Calculated change in volume per atom and gap between filled and empty levels of point defects in crystals that contain oxygen

Using SG4 in VASP 6.6.1, change in volume per atom and gap between filled and empty levels were calculated for 15 point defects in crystals that contain oxygen, and the table gives the results.

```json
[
  {"crystal": "ZrSiO4", "crystal structure": "I4_1/amd", "defect": "Ge-doped, cell of 36 atoms", "change in volume (%)": 1.28, "gap between filled and empty levels (eV)": 4.694},
  {"crystal": "Sc2Si2O7", "crystal structure": "C2/m", "defect": "Lu-doped, cell of 33 atoms", "change in volume (%)": 1.31, "gap between filled and empty levels (eV)": 4.484},
  {"crystal": "MgAl2O4", "crystal structure": "Cmcm", "defect": "4.17% S", "change in volume (%)": 4.36, "gap between filled and empty levels (eV)": 4.329},
  {"crystal": "ZrGeO4", "crystal structure": "I4_1/a", "defect": "Hf-doped, cell of 24 atoms", "change in volume (%)": -0.48, "gap between filled and empty levels (eV)": 4.003},
  {"crystal": "SrO", "crystal structure": "rock salt", "defect": "Se-doped, cell of 32 atoms", "change in volume (%)": 4.90, "gap between filled and empty levels (eV)": 2.892},
  {"crystal": "SrSiO3", "crystal structure": "cubic perovskite", "defect": "Ge-doped, cell of 40 atoms", "change in volume (%)": 1.56, "gap between filled and empty levels (eV)": 2.292},
  {"crystal": "ZrO2", "crystal structure": "P2_1/c", "defect": "Ce-doped, cell of 24 atoms", "change in volume (%)": 2.81, "gap between filled and empty levels (eV)": 2.087},
  {"crystal": "Al4Bi2O9", "crystal structure": "Pbam", "defect": "Se-doped, cell of 30 atoms", "change in volume (%)": 5.27, "gap between filled and empty levels (eV)": 1.886},
  {"crystal": "SrSnO3", "crystal structure": "Imma", "defect": "Ge-doped, cell of 30 atoms", "change in volume (%)": -2.73, "gap between filled and empty levels (eV)": 1.687},
  {"crystal": "Ba2In2O5", "crystal structure": "Ima2", "defect": "Se-doped, cell of 36 atoms", "change in volume (%)": 4.20, "gap between filled and empty levels (eV)": 0.836},
  {"crystal": "PbTiO3", "crystal structure": "P4mm", "defect": "Si-doped, cell of 40 atoms", "change in volume (%)": 1.91, "gap between filled and empty levels (eV)": 0.378},
  {"crystal": "ZnO", "crystal structure": "zinc blende", "defect": "12.5% H", "change in volume (%)": 0.53, "gap between filled and empty levels (eV)": 0.000},
  {"crystal": "Ta2O5", "crystal structure": "Pmmn", "defect": "25% Sn", "change in volume (%)": 2.39, "gap between filled and empty levels (eV)": 0.000},
  {"crystal": "Ca2SiO4", "crystal structure": "I4/mmm", "defect": "Ga-doped, cell of 35 atoms", "change in volume (%)": 3.10, "gap between filled and empty levels (eV)": 0.000},
  {"crystal": "BaTiO3", "crystal structure": "Amm2", "defect": "Lu-doped, cell of 40 atoms", "change in volume (%)": -1.96, "gap between filled and empty levels (eV)": 0.000}
]
```

In this table the gap between filled and empty levels and the change in volume per atom show no clear relation. A mean gap between filled and empty levels of 3.595 eV belongs to the 3 crystals that contain zirconium. For the remaining crystals it is 1.565 eV.